The table lists the longitudinal speed of sound, transverse speed of sound, lattice thermal conductivity at 300 K and shear modulus of 8 crystals with the zinc-blende structure, calculated with r2SCAN in VASP 6.6.1.

```
crystal,longitudinal speed of sound (km/s),transverse speed of sound (km/s),lattice thermal conductivity at 300 K (W/(m K)),shear modulus (GPa)
MgSe,4.770,2.345,27.4,18
ZnS,5.468,2.885,35.4,34
BeSe,6.056,3.647,102.5,56
BAs,7.909,5.134,1416.0,137
CdS,4.210,1.891,16.3,17
InAs,4.160,2.281,27.1,29
MgTe,3.875,1.916,18.8,14
HgTe,2.762,1.343,1.3,14
```

Ranking by the lattice thermal conductivity at 300 K and ranking by the transverse speed of sound give the same sequence for every crystal in the table. The lattice thermal conductivity at 300 K is highest for BAs, with 1416.0 W/(m K), and lowest for HgTe, with 1.3 W/(m K).